## Crystals of space group I4/mmm: mean nearest-neighbour distance, net spin moment per atom and density

So we have 14 crystals of space group I4/mmm. For each, the table shows the mean nearest-neighbour distance, net spin moment per atom and density, calculated with PBEsol. The code was GPAW.

```json
[
  {"crystal": "Fe2CoNi", "mean nearest-neighbour distance (Å)": 2.4741, "net moment per atom (μB)": 1.8, "density (g/cm³)": 8.75},
  {"crystal": "MnCo5Ni2", "mean nearest-neighbour distance (Å)": 2.4590, "net moment per atom (μB)": 1.4, "density (g/cm³)": 9.15},
  {"crystal": "Fe2NiPt5", "mean nearest-neighbour distance (Å)": 2.6896, "net moment per atom (μB)": 1.1, "density (g/cm³)": 17.14},
  {"crystal": "ZrGa2Fe2", "mean nearest-neighbour distance (Å)": 2.4986, "net moment per atom (μB)": 0.8, "density (g/cm³)": 7.63},
  {"crystal": "CsMn2P2", "mean nearest-neighbour distance (Å)": 2.5145, "net moment per atom (μB)": 0.7, "density (g/cm³)": 4.95},
  {"crystal": "CoCu2", "mean nearest-neighbour distance (Å)": 2.4591, "net moment per atom (μB)": 0.5, "density (g/cm³)": 9.26},
  {"crystal": "VCo3", "mean nearest-neighbour distance (Å)": 2.4643, "net moment per atom (μB)": 0.5, "density (g/cm³)": 8.84},
  {"crystal": "LaCo2As2", "mean nearest-neighbour distance (Å)": 2.4953, "net moment per atom (μB)": 0.3, "density (g/cm³)": 8.10},
  {"crystal": "Mn3Sn", "mean nearest-neighbour distance (Å)": 2.6592, "net moment per atom (μB)": 0.2, "density (g/cm³)": 8.63},
  {"crystal": "Cs2CuF4", "mean nearest-neighbour distance (Å)": 2.2865, "net moment per atom (μB)": 0.1, "density (g/cm³)": 5.21},
  {"crystal": "CeCo2Ge2", "mean nearest-neighbour distance (Å)": 2.4796, "net moment per atom (μB)": 0.1, "density (g/cm³)": 8.46},
  {"crystal": "CrBe12", "mean nearest-neighbour distance (Å)": 2.1434, "net moment per atom (μB)": 0.1, "density (g/cm³)": 2.49},
  {"crystal": "Ba2CuI2Cl4", "mean nearest-neighbour distance (Å)": 2.6430, "net moment per atom (μB)": 0.0, "density (g/cm³)": 4.10},
  {"crystal": "Co2Ir", "mean nearest-neighbour distance (Å)": 2.4935, "net moment per atom (μB)": 0.0, "density (g/cm³)": 14.60}
]
```

Which crystal has the largest mean nearest-neighbour distance? That's Fe2NiPt5, at 2.6896 Å. The smallest belongs to CrBe12, at 2.1434 Å. Compare the mean nearest-neighbour distance with the density. There's no clear pattern in this table. CeCo2Ge2 and Co2Ir have nearly equal mean nearest-neighbour distances, 2.4796 Å and 2.4935 Å. Their densities differ clearly, 8.46 g/cm³ and 14.60 g/cm³.